**Calculated density, band gap and mean nearest-neighbour distance of crystals that contain selenium**

We calculated the density, band gap and mean nearest-neighbour distance of 16 crystals that contain selenium with r2SCAN, using VASP, and the results are listed below.

```
crystal,density (g/cm³),band gap (eV),mean nearest-neighbour distance (Å)
Al2Se3 (Cc),3.8,2.52,2.359
Zn6TeSeS4 (P3m1),4.7,0.74,2.366
Mg4Ga2Ag2Se7S (Pm),4.3,2.14,2.443
Mg3ZnSe3S (Cm),3.5,2.82,2.466
MgZnSe2 (P-6m2),4.4,0.52,2.509
Cd12TeSe2S9 (P31m),5.0,0.94,2.568
AuSbSe2 (P3m1),6.7,0.00,2.570
Cd3Se2S (R3),5.3,1.19,2.593
BaSe3 (P-42_1m),5.4,1.32,2.630
Mg2Zn2Cd4Te5Se3 (Pm),5.1,1.20,2.634
LiSbSe2 (P3m1),4.1,0.66,2.644
MgCdHg8Se10 (P3m1),7.2,0.00,2.664
ZrSe2 (P2_1/c),5.8,0.65,2.671
CsTaSe3 (P6_3mc),5.8,0.27,2.728
Hg5Te3Se2 (Cm),7.7,0.00,2.744
In3Pb2Se2 (R-3m),7.8,0.00,3.093
```

The largest mean nearest-neighbour distance in the table belongs to In3Pb2Se2 (3.093 Å). The smallest mean nearest-neighbour distance belongs to Al2Se3 (2.359 Å). On the whole, a larger mean nearest-neighbour distance goes with a higher density in this table. Expect some exceptions. Not every pair follows this. For LiSbSe2 the mean nearest-neighbour distance is 2.644 Å and the density is 4.1 g/cm³. For Cd12TeSe2S9 they are 2.568 Å and 5.0 g/cm³. So the larger mean nearest-neighbour distance here comes with the lower density.